Results for crystals of two elements: energies of the first bright exciton

For 6 crystals of two elements, the energies of the first bright exciton were calculated with HSE06+BSE in VASP. The results are given in the following table. The calculations were performed on structures that had been relaxed beforehand with r2SCAN+D3(BJ). Unlike the other columns, the mean atomic mass derives from the chemical formula alone.

<table>
<tr><th>crystal</th><th>mean atomic mass (u)</th><th>first bright exciton (eV)</th></tr>
<tr><td>SiO2 (CdI2 type)</td><td>20.0</td><td>7.84</td></tr>
<tr><td>BeS (zinc blende)</td><td>20.5</td><td>6.36</td></tr>
<tr><td>SO2 (Aea2)</td><td>21.4</td><td>1.45</td></tr>
<tr><td>SeO2 (Aea2)</td><td>37.0</td><td>2.00</td></tr>
<tr><td>BeS (P-3m1)</td><td>20.5</td><td>5.27</td></tr>
<tr><td>CS2 (Pnma)</td><td>25.4</td><td>3.37</td></tr>
</table>

The energy of the first bright exciton ranges from 1.45 eV for SO2 to 7.84 eV for SiO2. The energy of the first bright exciton tends to decrease as the mean atomic mass increases. Crystals whose mean atomic mass is higher mostly show a lower energy of the first bright exciton. One exception is SeO2, compared with SO2. Although the mean atomic mass of SeO2 is higher (37.0 u against 21.4 u), its energy of the first bright exciton (2.00 eV) is higher than that of SO2 (1.45 eV).